Crystals with the rock-salt structure: calculated mean nearest-neighbour distance, Young's modulus and elastic constant C12

We compute the mean nearest-neighbour distance, Young's modulus and elastic constant C12 of 17 crystals with the rock-salt structure with r2SCAN+rVV10, using VASP, and collect the results in the table below. Unlike the other columns, the mean atomic mass is not a calculated result. It follows from the formula alone.

| crystal | mean nearest-neighbour distance (Å) | Young's modulus (GPa) | mean atomic mass (u) | C12 (GPa) |
|---|---|---|---|---|
| VN | 2.05 | 457 | 32.5 | 177 |
| TiN | 2.12 | 498 | 30.9 | 137 |
| TiC | 2.16 | 471 | 29.9 | 128 |
| ScN | 2.25 | 407 | 29.5 | 110 |
| NbC | 2.25 | 510 | 52.5 | 136 |
| HfN | 2.25 | 430 | 96.2 | 123 |
| NaF | 2.28 | 106 | 21.0 | 26 |
| CdO | 2.35 | 149 | 64.2 | 113 |
| YN | 2.44 | 313 | 51.5 | 87 |
| LiCl | 2.54 | 64 | 21.2 | 22 |
| ZrSi | 2.70 | 132 | 59.7 | 42 |
| CdS | 2.72 | 104 | 72.2 | 56 |
| ZrAs | 2.72 | 173 | 83.1 | 36 |
| GeSe | 2.80 | 119 | 75.8 | 7 |
| CdSe | 2.83 | 89 | 95.7 | 47 |
| YSb | 3.10 | 101 | 105.3 | 19 |
| CsH | 3.15 | 17 | 67.0 | 2 |

- A larger mean nearest-neighbour distance mostly goes with a lower elastic constant C12 in this set.
- CdS and NaF illustrate a departure: the mean nearest-neighbour distance is 2.72 Å for CdS and 2.28 Å for NaF, but the elastic constant C12 of CdS (56 GPa) is higher than that of NaF (26 GPa).
- NbC and NaF show that a similar mean nearest-neighbour distance (2.25 Å, 2.28 Å) does not imply a similar elastic constant C12 (136 GPa, 26 GPa).
- The elastic constant C12 ranges from 2 GPa for CsH to 177 GPa for VN.
- In the series CdO 113 GPa, CdS 56 GPa, CdSe 47 GPa, one element moves down its group of the periodic table, and the elastic constant C12 decreases with every step.